Runs in GPAW with LDA gave the electron affinity, minimum direct gap and ionisation energy of the 8 sheets that contain chlorine listed in the table. Geometry: relaxed with r2SCAN+D3(BJ) prior to the calculations recorded here.

| crystal | form | electron affinity (eV) | minimum direct gap (eV) | ionisation energy (eV) |
|---|---|---|---|---|
| YCl3 | 2 layers | 3.833 | 4.553 | 8.4 |
| CdCl2 | single layer | 4.272 | 3.902 | 8.2 |
| ScAlCl6 | 2 layers | 4.515 | 3.647 | 8.2 |
| AlClO | 2 layers | 2.258 | 5.972 | 8.0 |
| MgCl2 | 3 layers | 3.787 | 4.090 | 7.9 |
| BeCl2 | single layer | 1.600 | 6.610 | 7.8 |
| AlCl3 | 3 layers | 2.361 | 5.317 | 7.6 |
| Cd3Br4Cl2 | 2 layers | 4.447 | 3.154 | 7.5 |

A larger electron affinity tended to go with a smaller minimum direct gap in this table. YCl3 and MgCl2 were one exception. Although YCl3 had the larger electron affinity (3.833 eV, against 3.787 eV for MgCl2), its minimum direct gap of 4.553 eV was larger than the 4.090 eV of MgCl2.